Results for aluminium vacancies: maximum gap near the Fermi level, maximum shift of a host atom and outward shift of the neighbours

The table lists maximum gap near the Fermi level, maximum shift of a host atom and outward shift of the neighbours for 12 aluminium vacancies. All values were calculated with PBEsol in GPAW 26.7.0.

| crystal | crystal structure | defect | max. gap near the Fermi level (eV) | max. shift of a host atom (Å) | mean outward shift of neighbours (Å) |
|---|---|---|---|---|---|
| Al3Ga2As5 | R3m | Al vacancy (site 3 of 3), cell of 29 atoms | 0.484 | 0.274 | −0.25 |
| AlAs | Cmc2_1 | Al vacancy, −1% biaxial strain in the (10-10) plane, cell of 31 atoms | 1.248 | 0.299 | −0.28 |
| Al2AsP | R3m | Al vacancy (next to 1 As and 3 P), +1.2% biaxial strain in the (0001) plane, cell of 51 atoms | 1.150 | 0.514 | −0.16 |
| Al2SeS | – | Al vacancy (next to 1 Al and 3 Se), sheet, cell of 35 atoms | 1.564 | 1.082 | −0.71 |
| Al5GaAs6 | Pmm2 | Al vacancy (site 1 of 3), cell of 23 atoms | 0.858 | 0.291 | −0.18 |
| Al2Ga3As5 | R3m | Al vacancy (site 1 of 2), cell of 29 atoms | 0.261 | 0.300 | −0.25 |
| Al6As5P | Pm | Al vacancy (site 2 of 6), cell of 23 atoms | 1.036 | 0.237 | −0.09 |
| Al3SbAs2 | P3m1 | Al vacancy (next to 4 As), cell of 23 atoms | 0.784 | 0.229 | −0.19 |
| LiAlH4 | Cmm2 | Al vacancy, +0.75% biaxial strain in the (110) plane, cell of 47 atoms | 1.671 | 0.671 | −0.66 |
| Ga3AlAs4 | I-42m | Al vacancy, cell of 39 atoms | 0.617 | 0.311 | −0.31 |
| GaAlAs2 | Cm | Al vacancy (site 2 of 3), cell of 23 atoms | 0.585 | 0.204 | −0.16 |
| Al4As3P | Amm2 | Al vacancy (next to 2 As and 2 P), cell of 31 atoms | 1.031 | 0.263 | −0.11 |

The outward shift of the neighbours ranges from −0.71 Å for the Al vacancy in Al2SeS to −0.09 Å for the Al vacancy in Al6As5P. Crystals with a larger maximum shift of a host atom mostly have a smaller outward shift of the neighbours. An exception: the Al vacancy in Al2AsP has a larger maximum shift of a host atom than the Al vacancy in Al3Ga2As5 (0.514 Å against 0.274 Å), yet its outward shift of the neighbours of −0.16 Å is larger than the −0.25 Å of the Al vacancy in Al3Ga2As5.